**Table of volume per atom and density for crystals of space group P4/mmm that contain platinum**

Calculated values of volume per atom and density for 6 crystals of space group P4/mmm that contain platinum follow. Method: PBEsol. Program: VASP 6.6.1. Mean atomic mass is derived from composition and is not a calculated result.

```
crystal    mean atomic mass (u)  volume per atom (Å³)  density (g/cm³)
Ga2Pt                    111.51                 17.67           10.480
ZnAlPt6                  157.86                 14.53           18.041
ZnAlPd5Pt                102.44                 14.29           11.906
Ni3PtSi4                  60.44                 11.81            8.501
Fe9Ni2Pt                  67.92                 11.56            9.759
Mn9Ni2Pt                  67.24                 11.14           10.021
```

Crystals with a larger volume per atom mostly have a higher mean atomic mass. Ga2Pt is an exception: its volume per atom is larger than that of ZnAlPt6 (17.67 Å³ against 14.53 Å³), yet its mean atomic mass is lower (111.51 u against 157.86 u). The 3 crystals that contain nickel have a mean volume per atom of 11.50 Å³, the others one of 15.50 Å³. The largest volume per atom belongs to Ga2Pt (17.67 Å³), the smallest volume per atom to Mn9Ni2Pt (11.14 Å³). With almost equal volume per atom, 14.53 Å³ for ZnAlPt6 and 14.29 Å³ for ZnAlPd5Pt, the two differ clearly in mean atomic mass: 157.86 u against 102.44 u.